Shear modulus, elastic constant C33 and elastic constant C44, calculated with PET-MAD-S 1.6 in UPET, for 10 crystals of space group P3m1. Values are below.

| crystal | shear modulus (GPa) | C33 (GPa) | C44 (GPa) |
|---|---|---|---|
| Nb2Mo2P3C | 134.55 | 446.30 | 169 |
| Si2Ge2PbC | 46.77 | 161.74 | 39 |
| Al6AsP5 | 46.32 | 158.91 | 41 |
| TaVSi | 34.36 | 224.21 | 79 |
| Ga5InSb6 | 26.51 | 95.60 | 23 |
| HgSnPN | 25.58 | 148.84 | 15 |
| Zn3CdTe4 | 20.55 | 87.69 | 17 |
| LuZnAgP2 | 19.78 | 151.74 | 7 |
| AuPdSnSb | 16.11 | 142.67 | 17 |
| LiInTe2 | 8.97 | 38.36 | 5 |

Nb2Mo2P3C has the highest shear modulus in the table, 134.55 GPa. LiInTe2 has the lowest, 8.97 GPa. Most crystals here follow one pattern. The higher the elastic constant C44, the higher the shear modulus. A few break it. One case that does not fit: TaVSi against Si2Ge2PbC. The elastic constant C44 of TaVSi is higher (79 GPa against 39 GPa). Its shear modulus is lower (34.36 GPa against 46.77 GPa). The 4 crystals that contain phosphorus average 56.56 GPa in shear modulus. The others average 25.55 GPa.